Calculated ionisation energy and minimum direct gap for films with (11-20) faces

For 7 films with (11-20) faces we calculated the ionisation energy and minimum direct gap with revPBE+D3(BJ), using SIESTA, and the results are collected in the following table. Before these calculations, the structures were relaxed with a different method, PBEsol.

| crystal | crystal structure | film | ionisation energy (eV) | minimum direct gap (eV) |
|---|---|---|---|---|
| AlB2N3(11-20) | P3m1 | 8.2 Å | 5.12 | 2.4 |
| GaAlSb2(11-20) | R3m | 8.7 Å | 4.47 | 1.1 |
| MgGeN2(11-20) | P3m1 | 9.6 Å | 4.43 | 0.9 |
| MgZn3CdS5(11-20) | R3m | 7.8 Å | 5.95 | 2.8 |
| Al3In2As2P3(11-20) | R3m | 8.1 Å | 5.26 | 1.6 |
| LaGaO3(11-20) | R-3c | 8.3 Å | 5.93 | 2.9 |
| Li2Ag2BrCl3(11-20) | R3m | 9.5 Å | 6.13 | 2.7 |

The highest ionisation energy belongs to Li2Ag2BrCl3(11-20) (6.13 eV). The lowest ionisation energy belongs to MgGeN2(11-20) (4.43 eV). Crystals with a larger minimum direct gap mostly have a higher ionisation energy as well. Not every pair fits. LaGaO3(11-20) has a minimum direct gap of 2.9 eV and Li2Ag2BrCl3(11-20) one of 2.7 eV, so the minimum direct gap of LaGaO3(11-20) is larger, but the ionisation energy of LaGaO3(11-20) is lower: 5.93 eV, compared with 6.13 eV for Li2Ag2BrCl3(11-20).